Data set on films with (101) faces: mean nearest-neighbour distance and ionisation energy

Calculated values of mean nearest-neighbour distance and ionisation energy are given for 16 films with (101) faces. All calculations were carried out in the unnamed plane-wave code at the PBEsol level.

| crystal | crystal structure | film | mean nearest-neighbour distance (Å) | ionisation energy (eV) |
|---|---|---|---|---|
| BaAlGeF(101) | P4/nmm | 3.9 Å | 2.51 | 3.4 |
| Bi2TeO2(101) | I4/mmm | 7.6 Å | 2.35 | 4.1 |
| LaZnPO(101) | P4/nmm | 3.6 Å | 2.27 | 4.0 |
| ZnGa2S4(101) | I-42m | 13.9 Å | 2.25 | 6.3 |
| Ba3Lu2O6(101) | I4/mmm | 12.6 Å | 2.23 | 4.1 |
| Zr5Se2O8(101) | – | 15 Å, Se at the surface | 2.18 | 5.9 |
| Zr5S2O8(101) | – | 15 Å, S at the surface | 2.16 | 7.1 |
| ZrO2(101) | P4_2/nmc | 14.7 Å | 2.07 | 6.8 |
| Sr3Al2O6(101) | I4/mmm | 11.0 Å | 2.02 | 4.5 |
| Ge3S2O4(101) | – | 7 Å, S at the surface | 1.95 | 6.3 |
| MgTaNbO6(101) | P-42_1m | 8.4 Å | 1.90 | 7.7 |
| HfGeO4(101) | I4_1/a | 8.8 Å | 1.82 | 6.2 |
| YVO4(101) | I4_1/a | 13.7 Å | 1.80 | 6.0 |
| GeO2(101) | P4_12_12 | 8.2 Å | 1.76 | 8.5 |
| SiO2(101) | P4_12_12 | 4.1 Å | 1.63 | 8.3 |
| BeO(101) | P4_2/mnm | 7.0 Å | 1.55 | 7.2 |

The lowest ionisation energy was calculated for BaAlGeF(101), 3.4 eV, whereas GeO2(101) reaches the highest ionisation energy in the set, 8.5 eV. In general, the ionisation energy is lower where the mean nearest-neighbour distance is larger. Compare Zr5S2O8(101) and YVO4(101): the mean nearest-neighbour distance is larger for Zr5S2O8(101) (2.16 Å against 1.80 Å), whereas the ionisation energy of Zr5S2O8(101) is higher (7.1 eV against 6.0 eV). This does not follow the tendency. A comparison of LaZnPO(101) and ZnGa2S4(101) shows that a similar mean nearest-neighbour distance (2.27 Å, 2.25 Å) does not imply a similar ionisation energy (4.0 eV, 6.3 eV).